Here are 8 crystals of space group R3m with their effective electron mass and effective hole mass. These values come from r2SCAN calculations run in GPAW 26.7.0.

| crystal | electron mass (mₑ) | hole mass (mₑ) |
|---|---|---|
| AlGa4As5 | 0.1 | 0.14 |
| Zn3CdTe3Se | 0.1 | 0.24 |
| Al2TeC | 0.3 | 0.28 |
| Cd2SeS | 0.1 | 0.29 |
| Zn4CdTe4Se | 0.1 | 0.31 |
| Tl3AsS3 | 0.4 | 0.89 |
| Au3AsS3 | 0.3 | 1.33 |
| FeSbO3 | 2.6 | 1.39 |

Effective electron mass and effective hole mass broadly move in the same direction in this set: a larger effective electron mass tends to come with a larger effective hole mass. Al2TeC and Zn4CdTe4Se go against the trend. The effective electron mass is larger for Al2TeC (0.3 mₑ versus 0.1 mₑ), but the effective hole mass of Al2TeC (0.28 mₑ) is smaller than that of Zn4CdTe4Se (0.31 mₑ).